### Crystals that contain gallium: mean nearest-neighbour distance, maximum zone-centre phonon frequency without LO shift and band gap

Listed here are 10 crystals that contain gallium together with their mean nearest-neighbour distance, maximum zone-centre phonon frequency without LO shift and band gap. The calculations used revPBE as implemented in SIESTA 5.4.2.

| crystal | mean nearest-neighbour distance (Å) | max. phonon at Γ, no LO shift (cm⁻¹) | band gap (eV) |
|---|---|---|---|
| GaBP2 (P-4m2) | 2.142 | 662.0 | 0.49 |
| GaIn3N4 (P-43m) | 2.096 | 551.5 | 0.00 |
| VGaC2 (P6_3mc) | 1.931 | 843.0 | 0.43 |
| TaGaC2 (P6_3mc) | 2.040 | 818.9 | 0.60 |
| GaBSb2 (P3m1) | 2.437 | 520.6 | 0.00 |
| GaRu (CsCl type) | 2.645 | 193.6 | 0.00 |
| Sc3GaN4 (P-43m) | 2.075 | 607.1 | 1.96 |
| GaInSb2 (P3m1) | 2.782 | 196.0 | 0.00 |
| Y3GaN4 (P-43m) | 2.163 | 555.5 | 0.48 |
| ScGaO3 (cubic perovskite) | 2.220 | 586.2 | 0.00 |

On the whole, maximum zone-centre phonon frequency without LO shift runs against mean nearest-neighbour distance: where the mean nearest-neighbour distance is larger, the maximum zone-centre phonon frequency without LO shift tends to be lower. Compare ScGaO3 with GaIn3N4. ScGaO3 has the larger mean nearest-neighbour distance, 2.220 Å against 2.096 Å, and still its maximum zone-centre phonon frequency without LO shift of 586.2 cm⁻¹ is higher than the 551.5 cm⁻¹ of GaIn3N4.